## Net spin moment per atom, bulk modulus, formation energy and elastic constant C11 for a set of crystals of two elements

Using PBE in VASP 6.6.1, we obtained the net spin moment per atom, bulk modulus, formation energy and elastic constant C11 of 7 crystals of two elements. The table shows them.

| crystal | structure | net moment per atom (μB) | bulk modulus (GPa) | formation energy (eV/atom) | C11 (GPa) |
|---|---|---|---|---|---|
| Fe3Ge | Cu3Au type | 1.60 | 179.36 | -0.10 | 227 |
| CoCu2 | I4/mmm | 0.53 | 153.12 | 0.12 | 267 |
| VN | rock salt | 0.00 | 315.76 | -0.99 | 612 |
| Gd2O3 | P-3m1 | 2.80 | 133.96 | -3.44 | 227 |
| EuS | rock salt | 3.48 | 53.08 | -2.18 | 137 |
| Ni3Pd | Cu3Au type | 0.60 | 184.88 | 0.03 | 256 |
| GaNi3 | Cu3Au type | 0.19 | 178.98 | -0.29 | 236 |

A trend links the two properties. When the bulk modulus is higher, the net spin moment per atom is usually smaller. An exception is Fe3Ge. Its bulk modulus of 179.36 GPa is higher than the 153.12 GPa of CoCu2. Its net spin moment per atom of 1.60 μB is larger than the 0.53 μB of CoCu2. For bulk modulus, VN stands at the top with 315.76 GPa. EuS stands at the bottom with 53.08 GPa. Compare Fe3Ge and GaNi3. Their bulk moduli, 179.36 GPa and 178.98 GPa, are almost equal. Their net spin moments per atom, 1.60 μB and 0.19 μB, are clearly different.